**Computed minimum optical phonon frequency, band gap and maximum zone-centre phonon frequency without LO shift for a set of crystals of space group R3m**

We begin with a table of 13 crystals of space group R3m and their minimum optical phonon frequency, band gap and maximum zone-centre phonon frequency without LO shift. The values come from calculations with PBEsol, carried out in CP2K 2026.2.

```
crystal     min. optical phonon at Γ (cm⁻¹)  band gap (eV)  max. phonon at Γ, no LO shift (cm⁻¹)
GaBAsP                                  106            0.6                                   712
RbBrO3                                   83            3.5                                   743
SrSnPCl                                  79            1.2                                   273
CsBrO3                                   75            3.7                                   746
AlGaSbAs                                 48            0.0                                   343
SiGeSn2                                  45            0.0                                   357
ScGaAsP                                  41            0.7                                   335
AlInBiP                                  40            0.0                                   401
Ge4SnTe2S3                               39            0.3                                   238
KNbSe3                                   32            0.0                                   243
Cs4CdAsP                                 27            0.6                                   327
KBrO3                                   −42            3.3                                   741
BaSrHf2O6                              −103            3.6                                   824
```

The minimum optical phonon frequency ranges from −103 cm⁻¹ for BaSrHf2O6 to 106 cm⁻¹ for GaBAsP. If we compare the maximum zone-centre phonon frequency without LO shift with the minimum optical phonon frequency, no clear pattern appears in this set of crystals. A similar maximum zone-centre phonon frequency without LO shift does not mean a similar minimum optical phonon frequency. RbBrO3 (743 cm⁻¹) and KBrO3 (741 cm⁻¹) show this, with minimum optical phonon frequencies of 83 cm⁻¹ and −42 cm⁻¹. The table gives the phonon frequencies of the structure. Negative values here are imaginary frequencies, which indicate that the structure is not stable in this arrangement. Not every crystal in this list has necessarily been made, and calculations like these cannot show whether it can be. Some exist only on paper.